**Maximum shift of a host atom, defect formation energy and outward shift of the neighbours across a set of point defects in crystals that contain tin**

The table covers 9 point defects in crystals that contain tin. For each one it lists the maximum shift of a host atom, defect formation energy and outward shift of the neighbours, as calculated in GPAW with PBEsol.

```
crystal     crystal structure                                             defect  max. shift of a host atom (Å)  defect formation energy (eV)  mean outward shift of neighbours (Å)
Si5Sn                  P2_1/m         Si vacancy (site 3 of 5), cell of 23 atoms                           1.86                         2.140                                  -0.5
Si3Ge4Sn                P-43m                       Ge vacancy, cell of 31 atoms                           1.52                         2.046                                  -0.4
Si4GeSn2C5                 Cm         Si vacancy (site 4 of 4), cell of 23 atoms                           0.97                         5.441                                   0.5
GeSn3O8                  Immm          O vacancy (site 1 of 3), cell of 23 atoms                           0.56                         4.058                                  -0.2
Si5Ge5Sn2                  Cm  Sn-on-Si antisite (site 1 of 5), cell of 36 atoms                           0.19                        -0.068                                   0.2
Ge3Sn                    P3m1  Ge-on-Sn antisite (site 2 of 2), cell of 32 atoms                           0.12                        -0.133                                  -0.1
SnPb3Te4                Pm-3m                       Pb vacancy, cell of 31 atoms                           0.05                         1.836                                   0.0
Si4Ge5Sn                 Imm2  Si-on-Ge antisite (site 2 of 5), cell of 30 atoms                           0.04                         0.059                                   0.0
CsRbSnI6                F-43m                Cs-on-Rb antisite, cell of 36 atoms                           0.02                        -0.288                                   0.0
```

The highest defect formation energy in the table belongs to the Si vacancy in Si4GeSn2C5, at 5.441 eV, and the lowest to the Cs-on-Rb antisite in CsRbSnI6, at -0.288 eV. As a rule, the crystals with a higher defect formation energy also have a larger maximum shift of a host atom, though the rule is not strict. The tendency does not hold everywhere. Take the Si vacancy in Si4GeSn2C5 and the Si vacancy in Si5Sn: the Si vacancy in Si4GeSn2C5 has the higher defect formation energy, 5.441 eV against 2.140 eV, but its maximum shift of a host atom of 0.97 Å is smaller than the 1.86 Å of the Si vacancy in Si5Sn.